**Films with (11-20) faces: band gap and electron affinity**

Calculations with PBEsol, run in the unnamed plane-wave code, supplied the band gap and electron affinity of the 8 films with (11-20) faces collected in the table below.

| crystal | crystal structure | film | band gap (eV) | electron affinity (eV) |
|---|---|---|---|---|
| In2AsN(11-20) | R3m | 5.8 Å | 0.249 | 4.588 |
| Hg5Ge3Sn2S5(11-20) | – | 9 Å, Sn at the surface | 0.555 | 4.028 |
| Si3Ge(11-20) | R3m | 15.5 Å, H-capped | 0.715 | 3.781 |
| CaFeSO(11-20) | P6_3mc | 3.7 Å | 0.372 | 3.608 |
| LiTaO3(11-20) | R3c | 10.3 Å | 3.497 | 3.335 |
| Mg2TeS(11-20) | P3m1 | 8.6 Å | 2.511 | 3.304 |
| Si2GeSn(11-20) | P3m1 | 4.0 Å, H-capped | 2.466 | 2.949 |
| SnC(11-20) | wurtzite | 5.3 Å, H-capped | 2.921 | 2.084 |

As a rule, crystals with a larger band gap here have a smaller electron affinity, though the pattern is not without exceptions. The trend does not always hold. LiTaO3(11-20) has a larger band gap than Si2GeSn(11-20) (3.497 eV against 2.466 eV), yet its electron affinity is larger: 3.335 eV compared with 2.949 eV. Taken as a group, the 3 crystals that contain tin reach an average electron affinity of 3.020 eV, whereas the rest average 3.723 eV.